**Formation energy and band gap for a set of crystals of space group Cm that contain phosphorus**

Calculations with CP2K 2026.2 at the PBEsol level furnish the formation energy and band gap of the 12 crystals of space group Cm that contain phosphorus collected in the following table. It should be borne in mind that the mean atomic mass follows from the formula rather than from the calculations.

```
crystal        mean atomic mass (u)  formation energy (eV/atom)  band gap (eV)
KPH2SO3                       19.02                     −1.5973           4.52
AlGa5As3P3                    57.77                     −0.3686           0.97
RbPTeH2O3                     36.76                     −1.4268           2.66
CsPTeH2O3                     42.69                     −1.4282           2.51
Al8In2SbAs4P5                 51.09                     −0.3898           0.72
Al4Ga4PN7                     32.24                     −0.8589           0.00
Nb2AsP3                       58.94                     −0.7410           0.00
KPTeH2O3                      30.96                     −1.4280           2.78
Nb3AsP2                       69.26                     −0.9593           0.00
In4Sb2AsP                    101.09                     −0.1043           0.00
Bi2Sb2P3Br3                   99.41                     −0.0209           0.00
Al8In2Sb5P5                   60.46                     −0.2452           0.39
```

The formation energy and the mean atomic mass broadly rise together: where the one is higher, the other is usually higher as well. Compare AlGa5As3P3 with Nb3AsP2: the formation energy is higher for AlGa5As3P3 (−0.3686 eV/atom, against −0.9593 eV/atom), whereas the mean atomic mass is lower (57.77 u, against 69.26 u).